# Computed mean nearest-neighbour distance, formation energy and density of states near the Fermi level across crystals that contain hafnium

We calculated the mean nearest-neighbour distance, formation energy and density of states near the Fermi level for 13 crystals that contain hafnium using PBEsol in GPAW, and the results are gathered in the table.

| crystal | mean nearest-neighbour distance (Å) | formation energy (eV/atom) | DOS within 0.2 eV of the Fermi level (states/eV per atom) |
|---|---|---|---|
| HfNbV2N4 (P-6m2) | 2.11 | −1.3007 | 0.283 |
| HfNiSi2 (P4/mmm) | 2.68 | −0.5098 | 0.458 |
| HfNbN2 (Pmmn) | 2.21 | −1.5935 | 0.301 |
| Hf4CdPt (C2/m) | 2.91 | −0.3975 | 0.607 |
| HfRuPb2O6 (Fm-3m) | 2.14 | −1.7723 | 0.303 |
| HfTiNb2C4 (C2/m) | 2.20 | −0.8110 | 0.315 |
| HfV3Si4 (Pm) | 2.45 | −0.5177 | 0.765 |
| Hf2TlC (P6_3/mmc) | 2.47 | −0.7161 | 0.250 |
| CeHfN2 (P4/mmm) | 2.37 | −1.6003 | 0.698 |
| Hf2SiGe (C2/m) | 2.70 | −0.5361 | 0.425 |
| HfTaZnPt (P4mm) | 2.79 | −0.3267 | 0.890 |
| ScHfMn4 (F-43m) | 2.57 | −0.2422 | 1.216 |
| ZrHfSe4 (R-3m) | 2.66 | −1.0650 | 0.355 |

As a rough rule in this set, the higher the formation energy, the larger the mean nearest-neighbour distance, with some pairs breaking the pattern. The trend does not hold for HfV3Si4 compared with ZrHfSe4. Although HfV3Si4 has the higher formation energy, −0.5177 eV/atom against −1.0650 eV/atom, its mean nearest-neighbour distance of 2.45 Å is smaller than the 2.66 Å of ZrHfSe4.

Averaged over the 3 crystals that contain nitrogen, the formation energy is −1.4982 eV/atom, compared with −0.6894 eV/atom for the rest. The highest formation energy in the table belongs to ScHfMn4, at −0.2422 eV/atom. At the other end, HfRuPb2O6 has the lowest formation energy, at −1.7723 eV/atom.

A word of caution: whether all of these crystals can be made is not something these calculations show. Some of them have never left the paper.